### Longitudinal speed of sound, Debye temperature, Young's modulus and volume per atom in crystals of space group P-4m2, calculated values

We tabulate the longitudinal speed of sound, Debye temperature, Young's modulus and volume per atom for 15 crystals of space group P-4m2. Every entry was calculated. The method is PBEsol, and the program is Quantum ESPRESSO 7.5.

| crystal | longitudinal speed of sound (km/s) | elastic Debye temperature (K) | Young's modulus (GPa) | volume per atom (Å³) |
|---|---|---|---|---|
| Mg2NiAgSb2 | 4.529 | 300.53 | 98.4 | 20.23 |
| GeSiC2 | 9.562 | 880.26 | 394.4 | 11.08 |
| Al3GaSb2As2 | 4.953 | 313.26 | 86.7 | 25.72 |
| MgHgTe2 | 3.076 | 150.79 | 33.8 | 34.02 |
| GaBAs2 | 5.893 | 446.04 | 163.6 | 17.78 |
| HgCdSe2 | 3.222 | 159.35 | 39.5 | 28.58 |
| CdHgS2 | 3.650 | 186.22 | 45.2 | 25.13 |
| Al4Bi3As | 3.773 | 223.52 | 63.3 | 29.48 |
| In2AsP | 4.341 | 259.22 | 73.5 | 26.79 |
| Al2SbP | 5.737 | 365.72 | 91.7 | 24.44 |
| ZnCd2HgS4 | 4.085 | 222.24 | 53.8 | 23.44 |
| MgCdTe2 | 3.404 | 168.23 | 34.4 | 33.84 |
| Zn2TeS | 4.388 | 269.91 | 72.5 | 23.34 |
| ZnCd2HgSe4 | 3.522 | 184.52 | 46.1 | 26.81 |
| Si3Ge | 7.268 | 522.09 | 145.8 | 20.61 |

Crystals with a higher Debye temperature mostly have a higher longitudinal speed of sound as well. This is a tendency, not a strict rule. An exception: Al4Bi3As has a Debye temperature of 223.52 K, above the 222.24 K of ZnCd2HgS4. Its longitudinal speed of sound, 3.773 km/s, is lower than the 4.085 km/s of ZnCd2HgS4.